### Crystals of space group P6_3/mmc compared by minimum direct gaps

The rows hold 7 crystals of space group P6_3/mmc. Their minimum direct gaps are calculated values, obtained with HSEsol in VASP. The structures were relaxed beforehand with r2SCAN. The mean atomic mass is not a calculated result. It follows from the formula.

| crystal | minimum direct gap (eV) | mean atomic mass (u) |
|---|---|---|
| Si | 1.657 | 28.09 |
| NaLiTe2 | 0.777 | 71.28 |
| ScAl3C3 | 2.265 | 23.13 |
| NaLiSe2 | 1.374 | 46.97 |
| GaInO3 | 3.381 | 46.51 |
| NaLiS2 | 2.460 | 23.51 |
| NaLiO2 | 4.360 | 15.48 |

The minimum direct gap ranges from 0.777 eV for NaLiTe2 to 4.360 eV for NaLiO2. Crystals with a larger minimum direct gap tend to have a lower mean atomic mass.

GaInO3 breaks the tendency. With 3.381 eV, its minimum direct gap is larger than the 2.265 eV of ScAl3C3. Its mean atomic mass of 46.51 u is higher than the 23.13 u of ScAl3C3. Going down a group gives NaLiO2 4.360 eV, NaLiS2 2.460 eV, NaLiSe2 1.374 eV, NaLiTe2 0.777 eV. The minimum direct gap goes down every time.